# Crystals that contain manganese: maximum atomic spin moment and degree of spin polarisation near the Fermi level

Calculated with r2SCAN in the unnamed plane-wave code, the maximum atomic spin moment and degree of spin polarisation near the Fermi level of 9 crystals that contain manganese are collected in the table below. All calculations start from structures previously relaxed with PBEsol. Mean atomic masses in the table follow directly from the formulas and are not results of the calculations.

| crystal | structure | max. spin moment of an atom (μB) | mean atomic mass (u) | degree of spin polarisation (%) |
|---|---|---|---|---|
| MnW | Cmm2 | 2.106 | 119.39 | 26.3 |
| Na2MnN2 | P-3m1 | 2.625 | 25.79 | 35.1 |
| NaMnP | P4/nmm | 1.970 | 36.30 | 18.0 |
| MnFe2NiB2 | Fmm2 | 2.577 | 41.16 | 10.7 |
| MnCuF4 | Cmmm | 3.841 | 32.41 | 100.0 |
| MnNi2Sn | Heusler | 3.790 | 72.76 | 24.1 |
| Mn3FeNiPd3 | Imm2 | 3.943 | 74.83 | 42.8 |
| CaMnBi2 | P4/nmm | 4.032 | 128.24 | 29.9 |
| MnBe3 | Cu3Au type | 1.482 | 20.49 | 13.3 |

The highest degree of spin polarisation near the Fermi level in the table belongs to MnCuF4 (100.0 %), the lowest to MnFe2NiB2 (10.7 %). Where the degree of spin polarisation near the Fermi level is higher, the maximum atomic spin moment is usually larger too. With a degree of spin polarisation near the Fermi level of 18.0 %, NaMnP exceeds MnFe2NiB2 (10.7 %) in this respect, yet the maximum atomic spin moment of NaMnP, 1.970 μB, is smaller than that of MnFe2NiB2, 2.577 μB. Likewise, MnCuF4 has a higher degree of spin polarisation near the Fermi level than CaMnBi2 (100.0 % and 29.9 %, respectively), but the maximum atomic spin moment of MnCuF4 is smaller, at 3.841 μB against 4.032 μB.